Calculated volume per atom and density of crystals that contain oxygen

For 12 crystals that contain oxygen, the volume per atom and density were obtained from r2SCAN+rVV10 calculations carried out with VASP 6.6.1, and the results are collected in the following table. The mean atomic mass is obtained from the formula, not from the computational results.

| crystal | structure | volume per atom (Å³) | mean atomic mass (u) | density (g/cm³) |
|---|---|---|---|---|
| BeO | wurtzite | 6.840 | 12.51 | 3.0 |
| Mg2ZrSiO6 | R3 | 9.817 | 26.39 | 4.5 |
| Li3TaO4 | I-43m | 9.191 | 33.22 | 6.0 |
| MoO3 | Cmcm | 12.216 | 35.99 | 4.9 |
| Ge2N2O | Imm2 | 13.594 | 37.85 | 4.6 |
| ZrO2 | P2_1/c | 11.704 | 41.07 | 5.8 |
| LaAlO3 | Imma | 10.799 | 42.78 | 6.6 |
| Zr3HfO8 | P-4m2 | 11.119 | 48.35 | 7.2 |
| ZnCdO2 | P-4m2 | 13.831 | 52.45 | 6.3 |
| SrSnBr2O2 | P4mm | 20.502 | 66.36 | 5.4 |
| LaLuO3 | P3m1 | 14.273 | 72.38 | 8.4 |
| BaSrPb2O6 | P4mm | 15.386 | 73.53 | 7.9 |

As a rule, those crystals whose mean atomic mass is higher also have a density that is higher. Not every pair follows the trend. SrSnBr2O2, whose mean atomic mass is higher than that of LaAlO3 (66.36 u versus 42.78 u), has a density of 5.4 g/cm³, which is lower than the 6.6 g/cm³ found for LaAlO3. The lower density of SrSnBr2O2 compared with LaAlO3, despite its heavier atoms, follows from the volume per atom, which is 20.502 Å³ for SrSnBr2O2 and 10.799 Å³ for LaAlO3. The same irregularity appears in the comparison of Ge2N2O with Li3TaO4, where Ge2N2O combines the higher mean atomic mass (37.85 u, against 33.22 u) with a density that is lower (4.6 g/cm³, against 6.0 g/cm³). In spite of heavier atoms, Ge2N2O falls below Li3TaO4 in density, since the volume per atom of Ge2N2O, 13.594 Å³, is greater than that of Li3TaO4, 9.191 Å³. At the upper end of the range of densities stands LaLuO3 with 8.4 g/cm³, and at the lower end BeO with 3.0 g/cm³.